# Calculated minimum direct gap, ionisation energy and electron affinity of films with (110) faces

For 10 films with (110) faces, the minimum direct gap, ionisation energy and electron affinity were calculated with PW91 using VASP and are given below. The geometries were taken from an earlier relaxation with PBEsol.

| crystal | crystal structure | film | minimum direct gap (eV) | ionisation energy (eV) | electron affinity (eV) |
|---|---|---|---|---|---|
| InAs(110) | zinc blende | 6.5 Å | 0.9 | 4.92 | 4.52 |
| ZnCdTe2(110) | I-42d | 6.7 Å | 1.7 | 5.26 | 3.63 |
| MgS(110) | rock salt | 9.2 Å | 1.5 | 4.97 | 3.50 |
| InAlN2(110) | I-42d | 5.0 Å | 0.8 | 5.06 | 4.33 |
| Al5B2N7(110) | – | 11 Å, B at the surface | 1.5 | 6.51 | 5.21 |
| Ba2AgSb(110) | Heusler | 11.6 Å | 0.4 | 2.83 | 2.68 |
| ZnTe(110) | zinc blende | 6.4 Å | 1.9 | 5.22 | 3.73 |
| SrTe(110) | rock salt | 11.7 Å | 1.4 | 4.05 | 2.66 |
| SiGe(110) | zinc blende | 9.8 Å, H-capped | 1.1 | 4.59 | 3.49 |
| HfSiO4(110) | I4_1/amd | 9.3 Å | 4.5 | 7.96 | 3.43 |

Crystals with a larger minimum direct gap tend to have a higher ionisation energy as well. The tendency is not followed by SrTe(110) and InAlN2(110). Although the minimum direct gap of SrTe(110) is larger (1.4 eV against 0.8 eV), its ionisation energy is lower than that of InAlN2(110) (4.05 eV against 5.06 eV). Values of ionisation energy extend from 2.83 eV, calculated for Ba2AgSb(110), up to 7.96 eV, calculated for HfSiO4(110).